Listed are 8 crystals of space group C2/m with their density, density of states near the Fermi level and mean nearest-neighbour distance, as calculated in CP2K 2026.2 with LDA. Mean atomic masses were taken from the formulas and were not a result of the calculations.

\begin{tabular}{lrrrr}
\hline
crystal & mean atomic mass (u) & density (g/cm³) & DOS within 0.2 eV of the Fermi level (states/eV per atom) & mean nearest-neighbour distance (Å) \\
\hline
Si2C & 23 & 2.94 & 0.187 & 1.7929 \\
Si4C & 25 & 2.72 & 0.086 & 1.9892 \\
AlBP2 & 25 & 2.73 & 0.072 & 1.9931 \\
Al3Ni2Cu3 & 49 & 6.86 & 0.324 & 2.3739 \\
MnFe3 & 56 & 9.46 & 1.617 & 2.3943 \\
Al6Ga & 33 & 3.48 & 0.379 & 2.7976 \\
Hg2TeSe & 152 & 10.27 & 0.430 & 2.8241 \\
InSb & 118 & 7.55 & 0.507 & 3.1700 \\
\hline
\end{tabular}

At the top of the range in density stood Hg2TeSe with 10.27 g/cm³, and at the bottom Si4C with 2.72 g/cm³. A tendency showed between mean atomic mass and density: the two mostly rose together. Against this tendency, Si4C had a higher mean atomic mass than Si2C (25 u and 23 u) but a lower density (2.72 g/cm³ and 2.94 g/cm³). Even though its atoms were heavier, Si4C was less dense than Si2C. The reason was the larger volume per atom of Si4C, 15.2 Å³ compared with 12.8 Å³, since density equals mean atomic mass over volume per atom.